### Films with (001) faces: calculated density of states near the Fermi level and net spin moment per atom

The table below gives the density of states near the Fermi level and net spin moment per atom for 20 films with (001) faces, all of them calculated with WC in FLEUR MaX-R8.1. Before these calculations, I had relaxed all structures with PBEsol.

| crystal | crystal structure | film | DOS within 0.2 eV of the Fermi level (states/eV per atom) | net moment per atom (μB) |
|---|---|---|---|---|
| Co(001) | fcc | 8.7 Å | 1.160 | 1.699 |
| MgFe2O3(001) | – | 13 Å, Fe at the surface | 0.531 | 1.321 |
| MnFe2Ni3(001) | P2/m | 12.2 Å | 1.082 | 1.592 |
| Co2Rh(001) | – | 12 Å, Co at the surface | 1.476 | 1.317 |
| GdP(001) | rock salt | 8.5 Å | 0.093 | 3.495 |
| TiAu2(001) | I4/mmm | 8.5 Å | 1.114 | 0.060 |
| AlIn2Fe4(001) | – | 10 Å, In at the surface | 0.730 | 1.185 |
| Al3Fe4(001) | – | 10 Å, Al at the surface | 0.737 | 1.102 |
| Ni(001) | fcc | 8.7 Å | 1.663 | 0.658 |
| CrB(001) | Cmcm | 8.7 Å | 0.748 | 0.192 |
| MnFe2(001) | Fmmm | 17.9 Å | 1.210 | 1.658 |
| MgFeNiO3(001) | – | 13 Å, Ni at the surface | 0.519 | 0.945 |
| HoBi(001) | rock salt | 6.3 Å | 8.977 | 1.878 |
| FeCo4Ru(001) | – | 8 Å, Ru at the surface | 1.157 | 1.451 |
| Fe4Co(001) | I4/mmm | 7.0 Å | 1.188 | 2.508 |
| Fe2Co4Rh3(001) | – | 12 Å, Fe at the surface | 1.585 | 1.572 |
| Al3Fe2(001) | I4/mmm | 21.4 Å | 0.858 | 0.000 |
| MnCu2Sn(001) | Cmcm | 8.6 Å | 0.501 | 0.932 |
| Fe(001) | fcc | 5.5 Å | 0.802 | 2.506 |
| GdZr2P3(001) | – | 8 Å, Zr at the surface | 0.429 | 1.155 |

I find the largest net spin moment per atom for GdP(001) (3.495 μB) and the smallest net spin moment per atom for Al3Fe2(001) (0.000 μB). I see no systematic connection between the net spin moment per atom and the density of states near the Fermi level in these data.